This table contains 7 chlorine-doped crystals. For each, the distance to the site's neighbours and maximum atomic spin moment were calculated with PBEsol in VASP.

| crystal | crystal structure | defect | mean distance to neighbours (Å) | max. spin moment of an atom (μB) |
|---|---|---|---|---|
| YIO | – | Cl-doped, sheet, cell of 24 atoms | 2.519 | 0.10 |
| K3SbSe4 | R3c | Cl-doped, cell of 32 atoms | 3.162 | 0.14 |
| Li7BiO6 | R3 | Cl-doped, cell of 28 atoms | 2.406 | 0.15 |
| Si2N2O | Cmc2_1 | Cl-doped, cell of 30 atoms | 2.212 | 0.16 |
| Ta2O5 | Pbam | Cl-doped, cell of 28 atoms | 2.516 | 0.20 |
| TiO2 | P6_222 | Cl-doped, cell of 27 atoms | 2.361 | 0.26 |
| As2S3 | – | Cl-doped, sheet, cell of 20 atoms | 2.750 | 0.31 |

The distance to the site's neighbours and the maximum atomic spin moment appear unrelated in these data. A similar distance to the site's neighbours does not imply a similar maximum atomic spin moment: Cl-doped YIO has 2.519 Å and 0.10 μB, Cl-doped Ta2O5 has 2.516 Å and 0.20 μB.